Point defects in crystals that contain nitrogen: calculated maximum atomic spin moment and maximum gap near the Fermi level

Using r2SCAN calculations run in the unnamed code, the maximum atomic spin moment and maximum gap near the Fermi level were determined for 15 point defects in crystals that contain nitrogen. The results are shown below. Structural relaxation had been carried out with PBEsol before the properties were calculated.

```
crystal,crystal structure,defect,max. spin moment of an atom (μB),max. gap near the Fermi level (eV)
Mg3Al2N4,C2/c,"Al vacancy, cell of 35 atoms",0.3,3.05
Si2GeN4,Pm,"Ge vacancy (site 2 of 2), cell of 41 atoms",0.7,2.85
InBiC3N6,R3c,"Sn-doped, cell of 44 atoms",0.2,1.48
AlN,wurtzite,2.78% C,0.4,3.57
ScAl2N3,P6_3mc,"Fe-doped, cell of 36 atoms",3.4,1.64
Lu3InN4,C2/m,"In vacancy, cell of 31 atoms",0.2,1.39
ZnSiN2,R3m,"Zn-on-N antisite (next to 3 Si and 1 Zn), cell of 28 atoms",0.1,0.78
ZrHf2Sn3N8,P1,"Sn vacancy (site 3 of 3), cell of 27 atoms",0.6,0.63
SiGeN2O,P2_1,"Al-doped, cell of 30 atoms",0.2,4.06
Sc3Ga2InN6,Cm,"Pb-doped, cell of 48 atoms",0.1,1.17
Hf3N2O3,Cmcm,"Nb-doped, cell of 32 atoms",0.4,2.56
Si3N4,I-43d,"N interstitial, cell of 29 atoms",0.2,2.24
SiGe5N8,Pm,"Ge vacancy (site 3 of 5), cell of 27 atoms",0.7,1.36
Al2GaN3,Cmc2_1,"N vacancy (site 2 of 3), cell of 47 atoms",0.1,2.48
Sc2Ga5InN8,P-42m,"N interstitial, cell of 33 atoms",0.2,1.11
```

Here the maximum atomic spin moment varies without any evident dependence on the maximum gap near the Fermi level. Of the crystals listed, Al-doped SiGeN2O has the largest maximum gap near the Fermi level (4.06 eV), while the smallest maximum gap near the Fermi level belongs to the Sn vacancy in ZrHf2Sn3N8 (0.63 eV).